## Computed volume per atom, formation energy and minimum direct gap across crystals that contain strontium

The table below lists the volume per atom, formation energy and minimum direct gap of 11 crystals that contain strontium, all calculated with r2SCAN in GPAW.

```
crystal	structure	volume per atom (Å³)	formation energy (eV/atom)	minimum direct gap (eV)
Sr2ScNbO6	P4/mmm	13.283	-3.36	1.3
SrGeTeO6	P312	13.448	-2.02	4.3
SrZr2PbO6	Cmmm	14.006	-3.14	3.5
SrMg2N2	P-3m1	14.387	-0.86	2.4
Sr2PdO3	Immm	15.174	-2.26	0.9
SrHF	P4/nmm	16.478	-2.43	3.3
Sr2ZnN2	I4/mmm	19.041	-0.71	1.1
SrPdTe	I4_1md	27.212	-1.27	0.6
SrBi2S6	P-31m	28.163	-0.42	0.4
SrLi4Te2Br2	P4/mmm	29.692	-1.49	2.9
SrP2C	R-3m	30.889	-0.19	1.2
```

Among these crystals, SrP2C has the largest volume per atom, at 30.889 Å³, while Sr2ScNbO6 has the smallest volume per atom, at 13.283 Å³. Crystals with a higher formation energy mostly have a larger volume per atom as well, though the trend is not strict. Compare Sr2ZnN2 with SrLi4Te2Br2: the formation energy is higher for Sr2ZnN2 (-0.71 eV/atom against -1.49 eV/atom), while the volume per atom is smaller (19.041 Å³ against 29.692 Å³). The mean volume per atom is 13.978 Å³ among the 4 crystals that contain oxygen and 23.695 Å³ among the rest. Not every crystal here is known to be makeable. Calculations of this kind can't settle that, and some exist only on paper.